Crystals that contain ruthenium: densities

For 15 crystals that contain ruthenium I calculated the densities with PBE, running the calculations in VASP. The table lists the results. The mean atomic mass follows from the chemical formula alone, so it is not a computed result.

```
crystal	mean atomic mass (u)	density (g/cm³)
NbRuPb2O6 (I4/m)	70	8.97
LaTiRuSnO6 (F-43m)	50	6.75
NiPdRu6Si4 (Pm)	74	9.29
AgRh2Ru (P3m1)	104	11.58
NiCu2Ru (Pmm2)	72	9.69
CoNiRuSi6 (P3m1)	43	5.19
CaRuSO2 (P4/mmm)	41	4.51
CoNiIr2Ru4 (P4/mmm)	113	14.20
Al3RhRu2 (P-3m1)	64	7.91
CoNiRu2Si8 (R-3m)	45	5.33
AlFeNiRu (F-43m)	61	7.92
IrRu (Pmmn)	147	17.22
RuSb2 (Pnnm)	115	8.75
TiPdRu2Si2 (P-6m2)	69	8.11
RuW3 (P2/m)	163	17.30
```

The density is highest for RuW3, at 17.30 g/cm³, and lowest for CaRuSO2, at 4.51 g/cm³. I see a tendency for crystals with a higher mean atomic mass to have a higher density too, with some exceptions. Against this tendency, the density of RuSb2 (8.75 g/cm³) is lower than that of NiCu2Ru (9.69 g/cm³), although RuSb2 has a higher mean atomic mass (115 u against 72 u). Compared with NiCu2Ru, RuSb2 is less dense although its atoms are heavier. Density equals the mean atomic mass divided by the volume per atom, and the volume per atom of RuSb2 is 21.80 Å³, against 12.28 Å³ for NiCu2Ru. That explains it. The mean atomic mass hardly differs between CoNiIr2Ru4 and RuSb2, at 113 u and 115 u, yet the density is 14.20 g/cm³ for CoNiIr2Ru4 and 8.75 g/cm³ for RuSb2.